Here are the calculated density and mean nearest-neighbour distance for 14 crystals of space group Cm, obtained with PET-MAD-S 1.6+D3(BJ) in UPET. The mean atomic mass in the table is not a calculated result. It follows from the formula.

| crystal | density (g/cm³) | mean atomic mass (u) | mean nearest-neighbour distance (Å) |
|---|---|---|---|
| Sc4AlGa3N8 | 5.45 | 33.0 | 2.136 |
| Al3GaIn2N6 | 5.35 | 38.7 | 1.933 |
| InAlN2 | 5.56 | 42.5 | 1.966 |
| CaCu2SiSeS3 | 3.89 | 46.3 | 2.257 |
| TaVCdO6 | 6.56 | 48.9 | 1.839 |
| AlGa2InP4 | 3.94 | 50.6 | 2.373 |
| ZrSnSe3S | 5.22 | 79.8 | 2.646 |
| Mo4Se7S | 6.58 | 80.7 | 2.494 |
| GaIn5Se6 | 5.43 | 93.1 | 2.594 |
| BiSb3Te3S3 | 6.01 | 105.3 | 2.660 |
| Zn5HgTe6 | 6.17 | 107.8 | 2.640 |
| BiSb2AsTe5Se | 6.60 | 124.4 | 2.900 |
| Bi4Te3SeS2 | 7.40 | 136.2 | 2.958 |
| BiSbTe3 | 6.97 | 142.7 | 3.044 |

- BiSbTe3 has the largest mean nearest-neighbour distance in the table (3.044 Å). The smallest mean nearest-neighbour distance belongs to TaVCdO6 (1.839 Å).
- As a tendency, a higher mean atomic mass goes with a larger mean nearest-neighbour distance.
- Compare TaVCdO6 with Sc4AlGa3N8: mean atomic mass 48.9 u against 33.0 u, mean nearest-neighbour distance 1.839 Å against 2.136 Å. The mean atomic mass of TaVCdO6 is higher, and still its mean nearest-neighbour distance is smaller.